## Crystals of four elements: effective electron mass, effective hole mass and minimum direct gap

rVV10 calculations in VASP supply the effective electron mass, effective hole mass and minimum direct gap for the 9 crystals of four elements of this table. Relaxation of the crystal structures was done first, with PBEsol.

| crystal | structure | electron mass (mₑ) | hole mass (mₑ) | minimum direct gap (eV) |
|---|---|---|---|---|
| Ga6SbAsP4 | Cm | 0.1 | 0.136 | 0.653 |
| YSc2InN4 | I-4m2 | 0.3 | 0.424 | 0.769 |
| AlGaIn4P6 | Cm | 0.1 | 0.172 | 0.922 |
| YScGaN3 | P3m1 | 0.4 | 0.640 | 1.816 |
| Al2GaBN4 | I-42m | 0.4 | 0.618 | 3.224 |
| K2HgCl2F2 | I4/mmm | 0.6 | 0.560 | 3.315 |
| K2CdCl2F2 | I4/mmm | 0.5 | 0.737 | 4.314 |
| K2ZnCl2F2 | I4/mmm | 0.5 | 0.882 | 4.451 |
| K2MgCl2F2 | I4/mmm | 0.5 | 1.661 | 4.882 |

In most cases, a crystal with a larger effective hole mass also has a larger minimum direct gap. YScGaN3 has a larger effective hole mass than K2HgCl2F2 (0.640 mₑ against 0.560 mₑ). Its minimum direct gap, at 1.816 eV, is nevertheless smaller than the 3.315 eV of K2HgCl2F2. Of the crystals listed, K2MgCl2F2 has the largest effective hole mass, at 1.661 mₑ, and Ga6SbAsP4 the smallest, at 0.136 mₑ. Averaged over the 4 crystals that contain potassium, the effective hole mass is 0.960 mₑ, against 0.398 mₑ for the rest.